**Density of states near the Fermi level, maximum shift of a host atom, outward shift of the neighbours and defect formation energy of nitrogen vacancies**

Here are 6 nitrogen vacancies, with their density of states near the Fermi level, maximum shift of a host atom, outward shift of the neighbours and defect formation energy as calculated with r2SCAN using VASP.

| crystal | crystal structure | defect | DOS within 0.4 eV of the Fermi level (states/eV per atom) | max. shift of a host atom (Å) | mean outward shift of neighbours (Å) | defect formation energy (eV) |
|---|---|---|---|---|---|---|
| Ti4CN3 | Cmmm | N vacancy (site 1 of 2), cell of 31 atoms | 0.4 | 0.114 | 0.09 | 3.153 |
| ZrTi2N3 | I4/mmm | N vacancy (next to 5 Ti and 1 Zr), cell of 29 atoms | 0.4 | 0.109 | 0.09 | 3.334 |
| TiMoN | P3m1 | N vacancy, cell of 26 atoms | 0.5 | 0.081 | 0.07 | 3.113 |
| ZrHfTiN3 | P3m1 | N vacancy (next to 3 Ti and 3 Zr), cell of 23 atoms | 0.4 | 0.091 | 0.06 | 3.378 |
| Zr2Ti3N5 | C2/m | N vacancy (next to 2 Ti and 4 Zr), cell of 29 atoms | 0.4 | 0.061 | 0.04 | 3.446 |
| HfWCN | P3m1 | N vacancy, cell of 35 atoms | 0.4 | 0.031 | 0.03 | 3.944 |

As a rule, maximum shift of a host atom and outward shift of the neighbours rise together in this table. The tendency has exceptions, among them the N vacancy in ZrHfTiN3 and the N vacancy in TiMoN. Although the maximum shift of a host atom of the N vacancy in ZrHfTiN3 is larger, at 0.091 Å against 0.081 Å, its outward shift of the neighbours is smaller: 0.06 Å against 0.07 Å. All defects here are neutral, and their energies refer to atoms exchanged with the pure elements.